### Defect formation energy, outward shift of the neighbours and maximum shift of a host atom of point defects in crystals that contain germanium

The defect formation energy, outward shift of the neighbours and maximum shift of a host atom given here for 21 point defects in crystals that contain germanium are calculated values (PBEsol, GPAW).

| crystal | crystal structure | defect | defect formation energy (eV) | mean outward shift of neighbours (Å) | max. shift of a host atom (Å) |
|---|---|---|---|---|---|
| Si2Ge | P-3m1 | Si vacancy (next to 1 Ge and 3 Si), cell of 23 atoms | 2.19 | -0.56 | 2.1 |
| SiGe4 | C2/m | Ge vacancy (site 4 of 4), cell of 29 atoms | 2.57 | -0.37 | 0.5 |
| SiGe | Cm | Ge vacancy (site 1 of 5), cell of 29 atoms | 2.84 | -0.37 | 0.4 |
| Ge3Pb | P-4m2 | Ge-on-Pb antisite, cell of 32 atoms | 0.15 | -0.18 | 0.2 |
| GeSb2Te4 | – | Te vacancy (next to 6 Sb), sheet, cell of 27 atoms | 1.65 | -0.17 | 0.4 |
| Ge3TeSeS | Cm | Ge-on-Se antisite, cell of 24 atoms | 1.52 | -0.12 | 0.2 |
| Ge3N4 | P31c | N vacancy (site 4 of 4), cell of 27 atoms | 2.59 | -0.10 | 0.1 |
| Mg2Ge | antifluorite | Ge vacancy, cell of 23 atoms | 1.48 | -0.05 | 0.1 |
| SiGeO4 | P-42_1m | O vacancy (next to 1 Ge and 2 Si), cell of 23 atoms | 5.11 | -0.04 | 0.4 |
| TiSiGe | Fdd2 | Ti vacancy, cell of 35 atoms | 3.71 | -0.04 | 0.1 |
| Si5Ge | I-4m2 | Si-on-Ge antisite, cell of 30 atoms | 0.00 | -0.04 | 0.0 |
| Si5Ge3 | Cmm2 | Si-on-Ge antisite (next to 1 Ge and 3 Si), cell of 32 atoms | -0.05 | -0.04 | 0.0 |
| Si2Ge2SnC | P3m1 | Si-on-Ge antisite (next to 4 Si), cell of 24 atoms | -0.08 | -0.03 | 0.0 |
| Co4Si3Ge | R3 | Co-on-Ge antisite, cell of 32 atoms | 1.31 | -0.03 | 0.1 |
| SiGe3Sn2N8 | Pm | Ge vacancy (site 3 of 3), cell of 27 atoms | 9.15 | 0.00 | 0.5 |
| HfGe2 | Cmcm | Ge-on-Hf antisite, cell of 30 atoms | 4.22 | 0.01 | 0.1 |
| Si2Ge9Sn | P3m1 | Ge-on-Si antisite (site 1 of 2), cell of 36 atoms | -0.08 | 0.04 | 0.0 |
| Ge2SeS | – | Ge vacancy (5-fold site), sheet, cell of 35 atoms | 0.97 | 0.05 | 0.2 |
| GeSnO4 | Cmmm | Sn-on-Ge antisite, cell of 24 atoms | 0.06 | 0.10 | 0.1 |
| Si3Ge | Cm | Si vacancy (site 6 of 9), cell of 23 atoms | 2.87 | 0.18 | 0.8 |
| Si2GeC | R3m | Si-on-C antisite, cell of 28 atoms | -0.19 | 0.32 | 0.4 |

The outward shift of the neighbours ranges from -0.56 Å for the Si vacancy in Si2Ge to 0.32 Å for the Si-on-C antisite in Si2GeC. In this set of crystals, the defect formation energy does not follow the outward shift of the neighbours in any clear way.

Only neutral defects are considered, with the pure elements as reservoirs for the exchanged atoms.